Entries: 11 crystals that contain nitrogen. For each, band gap and effective electron mass as calculated with vdW-DF-cx (VASP). Geometry from a prior relaxation with PBEsol.

| crystal | structure | band gap (eV) | electron mass (mₑ) |
|---|---|---|---|
| Rb2PNO6 | Pm | 3.1 | 1.24 |
| Cs2PNO6 | Pm | 3.0 | 1.08 |
| Al2GaN3 | Immm | 2.7 | 0.38 |
| GaAlN2 | R3m | 2.7 | 0.23 |
| Li4NF | I4_1/a | 2.3 | 0.49 |
| SrLi4N2 | I4_1/amd | 1.0 | 0.27 |
| Sc2GaN3 | Immm | 0.8 | 0.37 |
| ZnSiN2 | R3m | 0.7 | 0.23 |
| ScInN2 | P4/mmm | 0.6 | 0.12 |
| Sc4InN5 | R-3m | 0.4 | 0.37 |
| GaIn2N3 | Immm | 0.3 | 0.09 |

Of all entries, Rb2PNO6 has the largest effective electron mass and GaIn2N3 the smallest (1.24 mₑ and 0.09 mₑ). Where the effective electron mass is larger, the band gap is mostly larger too.

Counterexample: effective electron mass of Sc2GaN3 is larger than that of GaAlN2 (0.37 mₑ, 0.23 mₑ), yet the band gap of Sc2GaN3 is smaller (0.8 eV, 2.7 eV). One more deviation concerns Sc4InN5 and ZnSiN2. Of the two, Sc4InN5 has the larger effective electron mass, 0.37 mₑ to 0.23 mₑ. Its band gap (0.4 eV) is nevertheless smaller than that of ZnSiN2 (0.7 eV). Crystals that contain indium: 3, mean effective electron mass 0.19 mₑ. All others: mean 0.54 mₑ.